This table contains calculated distance to the site's neighbours, change in volume per atom and substitution energy for 10 bismuth-doped crystals. Method: PET-MAD-S 1.6. Program: UPET.

| crystal | crystal structure | defect | mean distance to neighbours (Å) | change in volume (%) | substitution energy (eV) |
|---|---|---|---|---|---|
| BaZnPdSb2 | P4/nmm | Bi-doped, cell of 30 atoms | 2.8129 | 0.7 | 0.32 |
| Au2Pb | cubic Laves | Bi-doped, cell of 24 atoms | 3.3787 | 0.0 | 0.14 |
| Si3Sn | P-4m2 | Bi-doped, cell of 32 atoms | 2.6620 | 0.7 | 0.89 |
| SiGe | wurtzite | Bi-doped, cell of 36 atoms | 2.6384 | 2.1 | 1.45 |
| Mg3Cu2As2Te | P4/mmm | Bi-doped, cell of 32 atoms | 2.8124 | 0.7 | 1.66 |
| PtRhO4 | Cmmm | Bi-doped, cell of 24 atoms | 2.1034 | 4.3 | 0.12 |
| ThGeSe | I4/mmm | Bi-doped, cell of 30 atoms | 3.0986 | 1.3 | 0.39 |
| Ta3CN2 | R32 | Bi-doped, cell of 24 atoms | 2.4421 | 3.7 | 6.50 |
| Si5Ge3 | R3m | Bi-doped, cell of 32 atoms | 2.6332 | 2.3 | 1.54 |
| LaNiAuSn2 | Cmme | Bi-doped, cell of 30 atoms | 2.8342 | 0.8 | 0.40 |

Bi-doped PtRhO4 has the smallest distance to the site's neighbours in the table, at 2.1034 Å. The largest distance to the site's neighbours, 3.3787 Å, is found for Bi-doped Au2Pb. Crystals with a larger distance to the site's neighbours tend to have a smaller change in volume per atom. Against the trend, Bi-doped ThGeSe, although its distance to the site's neighbours (3.0986 Å) is larger than that of Bi-doped Si3Sn (2.6620 Å), has a change in volume per atom of 1.3 %, which is larger than the 0.7 % of Bi-doped Si3Sn. The defects considered carry no charge. Atoms added or removed are exchanged with the pure elements.